### Calculated maximum atomic spin moment and gap between filled and empty levels of point defects in crystals that contain nitrogen

The table covers 8 point defects in crystals that contain nitrogen. Each row gives maximum atomic spin moment and gap between filled and empty levels as calculated with HSE06+D3(BJ), using VASP 6.6.1. The structures come from an earlier relaxation with r2SCAN, not with the method used here.

\begin{tabular}{lrrrr}
\hline
crystal & crystal structure & defect & max. spin moment of an atom (μB) & gap between filled and empty levels (eV) \\
\hline
NaSnN & P6\_3mc & In-doped, cell of 24 atoms & 0.18 & 1.12 \\
SiGe5N8 & Pm & 10\% In & 0.51 & 0.69 \\
Si3Ge3N8 & C2 & Bi-doped, cell of 28 atoms & 0.20 & 0.80 \\
Al2B3N5 & R3m & Pb-doped, cell of 40 atoms & 0.28 & 1.16 \\
LiGe2N3 & Cmc2\_1 & Sb-doped, cell of 36 atoms & 0.23 & 0.92 \\
Mg3ZnSi4N8 & P1 & 6.25\% O & 0.23 & 0.78 \\
GaAlN2 & P3m1 & Ga vacancy (site 2 of 2), cell of 31 atoms & 0.51 & 0.52 \\
CuCSN & P6\_3mc & Si-doped, cell of 32 atoms & 0.15 & 0.00 \\
\hline
\end{tabular}

In this table, the gap between filled and empty levels does not follow the maximum atomic spin moment in any clear way.